**Films with (10-10) faces: surface energy and mean nearest-neighbour distance**

We start from a table of 8 films with (10-10) faces. For each one it gives the surface energy and mean nearest-neighbour distance, as calculated with PET-OMat-S in UPET 0.3.1.

| crystal | crystal structure | film | surface energy (J/m²) | mean nearest-neighbour distance (Å) |
|---|---|---|---|---|
| NiMoP2(10-10) | P6_3/mmc | 14.5 Å | 1.448 | 2.320 |
| Pb4SeS3(10-10) | R-3m | 3.6 Å | 0.362 | 2.692 |
| CdTe(10-10) | wurtzite | 16.2 Å | 0.170 | 2.830 |
| CdS(10-10) | wurtzite | 14.5 Å | 0.319 | 2.525 |
| BN(10-10) | wurtzite | 8.9 Å | 2.040 | 1.501 |
| TiTaN2(10-10) | P-3m1 | 12.7 Å | 1.565 | 2.137 |
| MgCo2(10-10) | P6_3/mmc | 12.3 Å | 1.572 | 2.476 |
| Al2Cu(10-10) | P-3m1 | 12.3 Å | 1.034 | 2.512 |

Here the mean nearest-neighbour distance and the surface energy tend to move in opposite directions. A case that runs against it is Pb4SeS3(10-10), whose mean nearest-neighbour distance of 2.692 Å exceeds the 2.525 Å of CdS(10-10), while its surface energy of 0.362 J/m² is higher than the value for CdS(10-10), 0.319 J/m².